Computed change in volume per atom and distance to the site's neighbours across point defects in crystals that contain indium

This section collects change in volume per atom and distance to the site's neighbours for 15 point defects in crystals that contain indium. The values are results of PET-OMat-S calculations carried out with UPET.

| crystal | crystal structure | defect | change in volume (%) | mean distance to neighbours (Å) |
|---|---|---|---|---|
| AlIn5As2P4 | Cm | N-doped, cell of 36 atoms | −2.9 | 2.2139 |
| InTl | R-3m | Zn-doped, cell of 32 atoms | −1.0 | 3.3469 |
| InCuO2 | R-3m | Mg-doped, cell of 28 atoms | −2.4 | 2.1473 |
| In3AsP2 | Cm | 16.7% Ru | −5.9 | 2.3329 |
| In4CuAg3Te8 | P-4 | Bi-doped, cell of 32 atoms | 0.4 | 2.8495 |
| InAs | rock salt | 6.25% Si | −0.2 | 2.8452 |
| Al2InSbAs2 | P3m1 | 11.1% Se | −0.5 | 2.6869 |
| InN | wurtzite | 5.56% Cd | 0.3 | 2.2708 |
| In2O3 | R-3c | Se-doped, cell of 40 atoms | 0.4 | 2.1641 |
| In7Pd3 | Im-3m | Pt-doped, cell of 40 atoms | −0.1 | 2.8414 |
| In2S3 | R-3c | Ir-doped, cell of 30 atoms | −2.6 | 2.4122 |
| Ga2In2Sb3P | R3m | 16.7% S | −2.4 | 2.5543 |
| LuInAu2 | Heusler | Al-doped, cell of 32 atoms | −0.8 | 2.8074 |
| In2Ge2O7 | Fd-3m | B-doped, cell of 44 atoms | 1.0 | 2.1468 |
| Ga2In4SbAs5 | P3m1 | 6.67% Si | −0.5 | 2.5369 |

For these crystals, knowing the distance to the site's neighbours says little about the change in volume per atom.